Computed elastic constant C33, band gap and volume per atom for crystals that contain bromine

Using tblite with GFN1-xTB, we computed the elastic constant C33, band gap and volume per atom of 8 crystals that contain bromine, and the table reports the results.

```json
[
  {"crystal": "Cu2HgBr4 (I-42m)", "C33 (GPa)": 24, "band gap (eV)": 2.49, "volume per atom (Å³)": 28.36},
  {"crystal": "Ag3IBr2 (P-3m1)", "C33 (GPa)": 61, "band gap (eV)": 1.69, "volume per atom (Å³)": 26.42},
  {"crystal": "Ag5Br4F (I4/mmm)", "C33 (GPa)": 75, "band gap (eV)": 1.28, "volume per atom (Å³)": 24.58},
  {"crystal": "CuBr (wurtzite)", "C33 (GPa)": 76, "band gap (eV)": 2.21, "volume per atom (Å³)": 24.53},
  {"crystal": "Ag3Br2Cl (P-3m1)", "C33 (GPa)": 58, "band gap (eV)": 1.77, "volume per atom (Å³)": 23.95},
  {"crystal": "CuAg3Br4 (R-3m)", "C33 (GPa)": 74, "band gap (eV)": 1.29, "volume per atom (Å³)": 23.71},
  {"crystal": "CuAg3Br2Cl2 (R-3m)", "C33 (GPa)": 82, "band gap (eV)": 1.22, "volume per atom (Å³)": 21.83},
  {"crystal": "Cu3IBr2 (P-3m1)", "C33 (GPa)": 95, "band gap (eV)": 1.29, "volume per atom (Å³)": 21.50}
]
```

The highest elastic constant C33 in the table belongs to Cu3IBr2 (95 GPa), and the lowest to Cu2HgBr4 (24 GPa). In general, the elastic constant C33 is lower where the volume per atom is larger, with some exceptions. Ag5Br4F runs against this trend. Its volume per atom is larger than that of Ag3Br2Cl (24.58 Å³ against 23.95 Å³), yet its elastic constant C33 is higher (75 GPa against 58 GPa).